### Crystals of the CdI2 type and their maximum atomic spin moment, lattice parameter c and mean nearest-neighbour distance

This table lists maximum atomic spin moment, lattice parameter c and mean nearest-neighbour distance for 8 crystals of the CdI2 type, all calculated with rVV10 in VASP.

| crystal | max. spin moment of an atom (μB) | c (Å) | mean nearest-neighbour distance (Å) |
|---|---|---|---|
| FeI2 | 3.4 | 6.7082 | 2.8508 |
| ReTe2 | 1.0 | 6.2861 | 2.7539 |
| VTe2 | 1.3 | 6.5523 | 2.7461 |
| CrTe2 | 2.7 | 6.1737 | 2.7275 |
| MnCl2 | 4.4 | 5.7294 | 2.5547 |
| VCl2 | 2.6 | 5.5818 | 2.5051 |
| TiCl2 | 0.2 | 6.2082 | 2.4966 |
| CoCl2 | 2.5 | 5.6321 | 2.4533 |

FeI2 has the largest mean nearest-neighbour distance here, 2.8508 Å. At the other end is CoCl2, with 2.4533 Å. There's a general trend here: the larger the mean nearest-neighbour distance, the larger the lattice parameter c, more or less. One exception is MnCl2 against TiCl2: MnCl2 has the larger mean nearest-neighbour distance (2.5547 Å versus 2.4966 Å), but its lattice parameter c is smaller, 5.7294 Å versus 6.2082 Å.